The table below lists the mean nearest-neighbour distance and lattice parameter c of 7 crystals of space group R32 that contain tungsten, as calculated with r2SCAN in VASP.

```
crystal	mean nearest-neighbour distance (Å)	c (Å)
TaW2N3	2.202	8.644
Nb3Ga2W3	2.602	8.723
W5Mo3	2.599	8.746
Nb3Al2W3	2.607	8.757
Ta3Al2W3	2.609	8.759
W3PN2	2.185	9.002
W3P2N	2.351	9.230
```

The lattice parameter c is largest for W3P2N, which reaches 9.230 Å, and smallest for TaW2N3, which has 8.644 Å. For these crystals, knowing the mean nearest-neighbour distance tells us little about the lattice parameter c.